Calculated effective electron mass, effective hole mass and band gap of crystals that contain oxygen

The table lists the effective electron mass, effective hole mass and band gap of 7 crystals that contain oxygen, calculated with PBEsol+D3 in GPAW 26.7.0. Prior to these calculations, the structures had been relaxed with PBE. The mean atomic mass follows directly from the formula of each crystal and is not a calculated result.

| crystal | mean atomic mass (u) | electron mass (mₑ) | hole mass (mₑ) | band gap (eV) |
|---|---|---|---|---|
| Si2P2O (Cmc2_1) | 27 | 0.484 | 0.870 | 1.5 |
| NaSbO2 (C2/c) | 44 | 0.471 | 0.960 | 1.4 |
| Si2As2O (Cmc2_1) | 44 | 0.434 | 0.804 | 1.3 |
| MgO (wurtzite) | 20 | 0.323 | 0.823 | 3.2 |
| Al2TeO6 (Cmmm) | 31 | 0.259 | 2.490 | 0.4 |
| SiGeSn2O8 (Pm) | 39 | 0.201 | 1.611 | 0.9 |
| Ge3SnO8 (Cmmm) | 39 | 0.178 | 1.390 | 0.8 |

Values of the effective hole mass range from 0.804 mₑ for Si2As2O to 2.490 mₑ for Al2TeO6. On the whole, the effective hole mass is smaller where the band gap is larger, although the tendency is not strict. One departure from this is found for Si2P2O compared with Si2As2O. The band gap is larger for Si2P2O (1.5 eV against 1.3 eV), but the effective hole mass is larger (0.870 mₑ against 0.804 mₑ).